Computed change in volume per atom and distance to the site's neighbours for point defects in crystals that contain scandium

The table reports change in volume per atom and distance to the site's neighbours for 13 point defects in crystals that contain scandium. These values were not measured but calculated, with SevenNet-l3i5 in SevenNet.

| crystal | crystal structure | defect | change in volume (%) | mean distance to neighbours (Å) |
|---|---|---|---|---|
| YSc2N3 | I4/mmm | Mg-doped, cell of 30 atoms | −0.45 | 2.38 |
| CaScPt4 | F-43m | Sr-doped, cell of 24 atoms | 1.07 | 3.26 |
| Sc3In2N5 | C2/m | 16.7% Ti | −1.78 | 2.17 |
| YSc4N5 | I4/mmm | Zr-doped, cell of 50 atoms | −0.89 | 2.25 |
| ScN | rock salt | 12.5% S | 6.50 | 2.41 |
| ScS | Immm | 25% Zr, −0.75% biaxial strain in the (110) plane | 0.39 | 2.61 |
| LuScTa2O8 | P2 | Ir-doped, cell of 24 atoms | −0.30 | 2.00 |
| Mg2Sc | P6_3/mmc | 6.25% Al | −1.67 | 3.17 |
| Y2Sc3N5 | C2/m | 16.7% Zr | −1.20 | 2.29 |
| ScAlO3 | R3c | 25% Pb | 11.54 | 2.34 |
| La3ScO6 | R3 | Zr-doped, cell of 30 atoms | −0.72 | 2.18 |
| Sc2ZnGeO6 | R3 | 16.7% F | 4.28 | 2.32 |
| ScInCu2O4 | P-3m1 | N-doped, cell of 32 atoms | 0.41 | 1.82 |

The distance to the site's neighbours is largest for Sr-doped CaScPt4 (3.26 Å) and smallest for N-doped ScInCu2O4 (1.82 Å). No clear relation between distance to the site's neighbours and change in volume per atom is apparent in this table. Despite almost equal distances to the site's neighbours, 2.34 Å for ScAlO3 with 25% Pb and 2.32 Å for Sc2ZnGeO6 with 16.7% F, the two differ markedly in change in volume per atom: 11.54 % against 4.28 %. Averaged over the 5 crystals that contain oxygen, the distance to the site's neighbours is 2.13 Å. For the other crystals, the average is 2.57 Å.